# Table of density and volume per atom for crystals of space group R-3m

Listed are 17 crystals of space group R-3m with their density and volume per atom, as calculated in VASP 6.6.1 with PBEsol. Mean atomic masses were taken from the formulas and were not a result of the calculations.

```
crystal,mean atomic mass (u),density (g/cm³),volume per atom (Å³)
NaAlO2,20.49,3.584,9.5
VOF,28.65,4.996,9.5
ZrSiO4,30.55,5.417,9.4
Ti2Al3,35.34,3.603,16.3
YSc2GaN4,38.07,5.497,11.5
LiNbP2,40.45,4.130,16.3
Y2AlGa2N5,41.43,6.178,11.1
BaZnF4,46.45,5.171,14.9
NbMoN2,54.22,8.835,10.2
YTaS2O2,61.00,6.777,14.9
MnAuS2,79.01,7.984,16.4
Mn2TeSe,79.11,6.446,20.4
Re3O4,88.95,14.305,10.3
Ba2IN,103.89,5.553,31.1
HgPb3S4,118.80,8.134,24.3
LaPt2Si,139.29,11.675,19.8
Hg,200.59,14.080,23.7
```

In most pairs of crystals, the one with the higher mean atomic mass also had the larger volume per atom. Against this tendency, Re3O4 had a higher mean atomic mass than Ti2Al3 (88.95 u and 35.34 u) but a smaller volume per atom (10.3 Å³ and 16.3 Å³). At the top of the range in volume per atom stood Ba2IN with 31.1 Å³, and at the bottom ZrSiO4 with 9.4 Å³. Averaged over the 5 crystals that contain oxygen, the volume per atom was 10.7 Å³. For the rest it was 18.0 Å³.